# Calculated mean nearest-neighbour distance, density and formation energy across crystals that contain carbon

Calculations with revPBE+D3(BJ) in CP2K 2026.2 supplied the mean nearest-neighbour distance, density and formation energy shown here for 10 crystals that contain carbon.

| crystal | mean nearest-neighbour distance (Å) | density (g/cm³) | formation energy (eV/atom) |
|---|---|---|---|
| Ba2Ag2TeC (P-6m2) | 2.8157 | 6.510 | 0.069 |
| Ba2Ag2SeC (P-6m2) | 2.7447 | 6.515 | −0.019 |
| Ba2Ag2CS (P-6m2) | 2.7030 | 6.301 | −0.087 |
| In6Te2C3S (Cm) | 2.3421 | 5.994 | 0.422 |
| In6TeC3S2 (Cm) | 2.3082 | 5.759 | 0.319 |
| Si5Sn2C (Cmm2) | 2.1866 | 4.093 | 0.365 |
| Sr2CN2Cl2 (C2/m) | 2.1430 | 3.171 | −1.730 |
| Si3Ge2PbC2 (P3m1) | 2.0717 | 5.544 | 0.566 |
| Si3Ge2SnC2 (P3m1) | 2.0608 | 4.638 | 0.430 |
| Si4GeSnC4 (R3m) | 1.9423 | 4.570 | 0.253 |

Ba2Ag2TeC has the largest mean nearest-neighbour distance in the table, at 2.8157 Å, and Si4GeSnC4 the smallest, at 1.9423 Å. As a rule, though not always, the entries with a larger mean nearest-neighbour distance also show a higher density. Si5Sn2C and Si3Ge2PbC2 run against this tendency: Si5Sn2C has the larger mean nearest-neighbour distance of the two (2.1866 Å against 2.0717 Å), yet its density is lower (4.093 g/cm³ against 5.544 g/cm³).